Crystals of space group R-3c that contain oxygen: minimum direct gaps

For a first look at crystals of space group R-3c that contain oxygen, the table shows the minimum direct gaps of 10 of them, as calculated with PBE in Quantum ESPRESSO 7.5. Before these calculations, the crystal structures had been relaxed with a different method, PBEsol. One column is different from the rest: the mean atomic mass follows from the formula and is not a calculated result.

| crystal | minimum direct gap (eV) | mean atomic mass (u) |
|---|---|---|
| LiBiO3 | 0.80 | 52.78 |
| In2O3 | 1.26 | 55.53 |
| Cs6Cl4O | 2.33 | 86.84 |
| LiNbO3 | 2.71 | 29.57 |
| Ga2O3 | 3.02 | 37.49 |
| NaNO3 | 3.34 | 17.00 |
| LiTaO3 | 3.45 | 47.18 |
| Y2O3 | 4.72 | 45.16 |
| MgCO3 | 5.72 | 16.86 |
| Al2O3 | 6.18 | 20.39 |

The largest minimum direct gap belongs to Al2O3 (6.18 eV), and the smallest to LiBiO3 (0.80 eV). Crystals with a higher mean atomic mass mostly have a smaller minimum direct gap. The trend is not followed by LiTaO3 and LiNbO3. The mean atomic mass of LiTaO3 is higher (47.18 u, against 29.57 u for LiNbO3), while the minimum direct gap of LiTaO3, at 3.45 eV, is larger than the 2.71 eV of LiNbO3. Look at the series Al2O3 6.18 eV, Ga2O3 3.02 eV, In2O3 1.26 eV. Only one element is swapped, each time for the next one down its group, and the minimum direct gap goes down every time.